### Computed band gap, electron affinity and surface energy for films with (11-20) faces

The table we put together listed the band gap, electron affinity and surface energy of 10 films with (11-20) faces, all calculated with PBE in VASP 6.6.1.

\begin{tabular}{lrrrrr}
\hline
crystal & crystal structure & film & band gap (eV) & electron affinity (eV) & surface energy (J/m²) \\
\hline
ZnHg4Se5(11-20) & R3m & 4.4 Å & 1.288 & 4.2 & 0.093 \\
ZnS(11-20) & wurtzite & 7.7 Å & 2.658 & 3.6 & 0.358 \\
MnZnSO(11-20) & P3m1 & 5.5 Å & 0.658 & 3.9 & 0.445 \\
Zn4CdSeS4(11-20) & R3m & 3.9 Å & 2.625 & 3.5 & 0.220 \\
CsRbI2(11-20) & R-3m & 5.4 Å & 3.707 & 1.7 & 0.123 \\
GaAlAs2(11-20) & R3m & 6.1 Å & 0.351 & 4.8 & 0.680 \\
ZnGeO3(11-20) & R3c & 7.6 Å & 1.506 & 5.7 & 0.870 \\
Ba2ScTaS6(11-20) & R-3 & 14.1 Å & 0.997 & 4.9 & 0.398 \\
NaAuTe(11-20) & P6\_3/mmc & 7.1 Å & 1.411 & 3.6 & 0.195 \\
La2SO2(11-20) & P-3m1 & 6.1 Å & 2.225 & 1.8 & 0.880 \\
\hline
\end{tabular}

On the whole, electron affinity and band gap pulled in opposite directions here. Where the electron affinity was larger, the band gap was mostly smaller. ZnGeO3(11-20) and MnZnSO(11-20) were among the cases that broke the trend. With 5.7 eV, ZnGeO3(11-20) had an electron affinity that was larger than the 3.9 eV of MnZnSO(11-20), and still its band gap of 1.506 eV was larger than the 0.658 eV of MnZnSO(11-20). The largest electron affinity in the table belonged to ZnGeO3(11-20) (5.7 eV), and the smallest electron affinity belonged to CsRbI2(11-20) (1.7 eV).